I ran r2SCAN calculations in the unnamed plane-wave code for 10 lead-doped crystals that contain antimony, and the table gives the resulting substitution energy, distance to the site's neighbours and density of states near the Fermi level.

| crystal | crystal structure | defect | substitution energy (eV) | mean distance to neighbours (Å) | DOS within 0.4 eV of the Fermi level (states/eV per atom) |
|---|---|---|---|---|---|
| La5Sb3 | P6_3/mcm | Pb-doped, cell of 32 atoms | 1.2 | 3.545 | 0.95 |
| La2Sb | I4/mmm | Pb-doped, cell of 30 atoms | 1.2 | 3.432 | 1.09 |
| GaInSb2 | Cm | Pb-doped, cell of 32 atoms | 0.0 | 3.170 | 0.38 |
| CuSn2Sb3 | Cc | Pb-doped, cell of 36 atoms | 0.2 | 2.936 | 0.14 |
| In3Sb2P | P3m1 | Pb-doped, cell of 24 atoms | 1.1 | 2.925 | 0.12 |
| AlGaInBSb4 | Cm | Pb-doped, cell of 32 atoms | 1.0 | 2.910 | 0.11 |
| Pt2Bi3Sb | R-3 | Pb-doped, cell of 24 atoms | 0.5 | 2.884 | 0.35 |
| Cu2Sb | P4/nmm | Pb-doped, cell of 24 atoms | 0.4 | 2.828 | 0.29 |
| BaZnPdSb2 | P4/nmm | Pb-doped, cell of 30 atoms | 0.4 | 2.827 | 0.27 |
| Ga4SbAs2N | Pmm2 | Pb-doped, cell of 32 atoms | 0.1 | 2.657 | 0.08 |

Of the crystals listed, Pb-doped La2Sb has the highest density of states near the Fermi level, at 1.09 states/eV per atom, while Pb-doped Ga4SbAs2N has the lowest, at 0.08 states/eV per atom. As a rule, though not without exceptions, a higher density of states near the Fermi level goes together with a larger distance to the site's neighbours in this table.

An exception is Pb-doped Pt2Bi3Sb: its density of states near the Fermi level (0.35 states/eV per atom) is higher than that of Pb-doped CuSn2Sb3 (0.14 states/eV per atom), yet its distance to the site's neighbours (2.884 Å) is smaller than that of Pb-doped CuSn2Sb3 (2.936 Å). The same departure from the tendency appears for Pb-doped Cu2Sb and Pb-doped In3Sb2P. Although Pb-doped Cu2Sb has the higher density of states near the Fermi level of the two (0.29 states/eV per atom versus 0.12 states/eV per atom), its distance to the site's neighbours is smaller: 2.828 Å against 2.925 Å. These are neutral defects. Their energies correspond to atoms being exchanged with the pure elements.